Below are 11 crystals that contain lithium with their elastic constant C44 and elastic constant C12, as calculated in SevenNet with SevenNet-l3i5.

```
crystal	structure	C44 (GPa)	C12 (GPa)
LiTi2O3	P-3m1	47.6	124.54
Li2Sn2C3	R3m	31.7	83.33
Sr3LiTaO6	R-3c	42.9	75.42
LiBiO2	P6_3/mmc	3.2	55.11
LiGa2CuSe4	I-4	25.3	34.79
NaLiAl2S4	P3m1	9.8	33.67
Li4Mg2SnPb	R-3m	9.7	26.74
NaLiSe2	P6_3/mmc	3.8	26.22
Li4Cd2SnPb	R-3m	6.6	25.33
Li4Zn2SnPb	R-3m	8.0	23.95
Li2TaNbSe6	R3	7.0	22.86
```

There is a rough trend that the elastic constant C44 is higher where the elastic constant C12 is higher. LiBiO2 and Li4Zn2SnPb go the other way. Although the elastic constant C12 of LiBiO2 (55.11 GPa) is higher than that of Li4Zn2SnPb (23.95 GPa), the elastic constant C44 of LiBiO2 (3.2 GPa) is lower than that of Li4Zn2SnPb (8.0 GPa). Of all crystals in the table, LiTi2O3 has the highest elastic constant C44 (47.6 GPa) and LiBiO2 the lowest elastic constant C44 (3.2 GPa).